We consider 12 crystals that contain magnesium. Their density, band gap and volume per atom, given in the table, are results of LDA calculations carried out in VASP 6.6.1. The mean atomic mass in the table is not a result of the calculations. It follows directly from the chemical formula.

| crystal | structure | density (g/cm³) | band gap (eV) | mean atomic mass (u) | volume per atom (Å³) |
|---|---|---|---|---|---|
| MgAl3GaCdO8 | R3m | 4.910 | 3.307 | 30 | 10.034 |
| CaMg2S3 | P-3m1 | 2.778 | 2.506 | 31 | 18.416 |
| Mg3ZnTe4 | P-4m2 | 4.332 | 1.877 | 81 | 31.083 |
| RbMg2AsSe | I-4m2 | 3.113 | 0.564 | 58 | 30.718 |
| Cs2Mg3SN2 | P6/mmm | 2.739 | 0.282 | 50 | 30.225 |
| MgSnSeS | R3m | 4.866 | 0.281 | 64 | 21.675 |
| MgZn3Sn2Se6 | P31m | 4.953 | 0.151 | 78 | 26.031 |
| Mg3Al4 | C2/m | 2.358 | 0.000 | 26 | 18.189 |
| MgAg3 | I4/mmm | 8.856 | 0.000 | 87 | 16.309 |
| MgGeSe3 | R-3 | 5.096 | 0.000 | 67 | 21.757 |
| Mg3Sc3Tl2 | Amm2 | 6.035 | 0.000 | 77 | 21.204 |
| MgAl2 | CdI2 type | 2.445 | 0.000 | 26 | 17.716 |

A general tendency may be observed here: the higher the density, the higher, as a rule, the mean atomic mass. Consider, as a counterexample, MgAl3GaCdO8 and RbMg2AsSe. The density is 4.910 g/cm³ for MgAl3GaCdO8 and 3.113 g/cm³ for RbMg2AsSe, whereas the mean atomic mass is 30 u and 58 u, so the mean atomic mass of MgAl3GaCdO8 is lower despite its higher density. The atoms of RbMg2AsSe occupy 30.718 Å³ each, compared with 10.034 Å³ for those of MgAl3GaCdO8. This difference in volume is what makes RbMg2AsSe less dense than MgAl3GaCdO8, even though its atoms are heavier on average. Although the density of MgAl3GaCdO8, 4.910 g/cm³, is close to that of MgSnSeS, 4.866 g/cm³, their mean atomic masses differ clearly: 30 u against 64 u. The density ranges from 2.358 g/cm³ for Mg3Al4 to 8.856 g/cm³ for MgAg3.